### Density and volume per atom for a set of crystals of space group I4/mmm

This section reports the density and volume per atom of 14 crystals of space group I4/mmm. The values were computed at the PBE level using VASP 6.6.1. Mean atomic masses are taken from the formula of each crystal.

<table>
<tr><th>crystal</th><th>density (g/cm³)</th><th>mean atomic mass (u)</th><th>volume per atom (Å³)</th></tr>
<tr><td>CdOs2</td><td>16.7</td><td>164</td><td>16.3</td></tr>
<tr><td>AgPd2</td><td>9.1</td><td>107</td><td>19.5</td></tr>
<tr><td>Cd2BiSb2</td><td>7.9</td><td>135</td><td>28.5</td></tr>
<tr><td>WCl2F2</td><td>7.1</td><td>59</td><td>13.7</td></tr>
<tr><td>Ge2Sn</td><td>6.6</td><td>88</td><td>22.0</td></tr>
<tr><td>CdGe3</td><td>6.6</td><td>83</td><td>20.7</td></tr>
<tr><td>In2BiN2</td><td>6.6</td><td>93</td><td>23.5</td></tr>
<tr><td>TiIn5</td><td>5.3</td><td>104</td><td>32.2</td></tr>
<tr><td>La2Y2O</td><td>5.2</td><td>94</td><td>30.2</td></tr>
<tr><td>InTe4</td><td>5.1</td><td>125</td><td>40.5</td></tr>
<tr><td>Zr2SeS2</td><td>5.1</td><td>65</td><td>21.2</td></tr>
<tr><td>Al2B3N5</td><td>3.8</td><td>16</td><td>6.9</td></tr>
<tr><td>MgSc2C2</td><td>2.6</td><td>28</td><td>17.8</td></tr>
<tr><td>K2Be</td><td>1.1</td><td>29</td><td>44.5</td></tr>
</table>

A higher mean atomic mass usually goes together with a higher density in this table. The tendency does not hold for InTe4 and WCl2F2: InTe4 has the higher mean atomic mass, 125 u against 59 u, but a lower density, 5.1 g/cm³ against 7.1 g/cm³. InTe4 has the heavier atoms and yet the lower density. This follows from the volume per atom, which is 40.5 Å³ for InTe4 against 13.7 Å³ for WCl2F2. Density equals mean atomic mass divided by volume per atom. The extra volume of InTe4 more than offsets its heavier atoms.